# Crystals of space group P-4m2 that contain selenium: calculated volume per atom, lattice parameter c and formation energy

The table that follows reports the volume per atom, lattice parameter c and formation energy of 6 crystals of space group P-4m2 that contain selenium, each calculated with MS2 in VASP 6.6.1.

| crystal | volume per atom (Å³) | c (Å) | formation energy (eV/atom) |
|---|---|---|---|
| HgPbSe2 | 34.1 | 6.5994 | -0.19 |
| HgSnSe2 | 33.2 | 6.6407 | -0.09 |
| ZnCdSe2 | 25.5 | 5.9822 | -0.60 |
| MgHgSe2 | 27.6 | 5.9393 | -0.76 |
| CdPbSe2 | 33.8 | 6.6609 | -0.38 |
| HgCdSe2 | 29.0 | 6.1249 | -0.37 |

The formation energy ranges from -0.76 eV/atom for MgHgSe2 up to -0.09 eV/atom for HgSnSe2. As a rule, though not without exceptions, a larger lattice parameter c goes along with a higher formation energy in this set. An exception is CdPbSe2: its lattice parameter c is larger than that of HgPbSe2 (6.6609 Å against 6.5994 Å), yet its formation energy is lower (-0.38 eV/atom against -0.19 eV/atom). HgSnSe2 and CdPbSe2 have nearly the same lattice parameter c (6.6407 Å and 6.6609 Å), but their formation energy differs clearly, at -0.09 eV/atom and -0.38 eV/atom.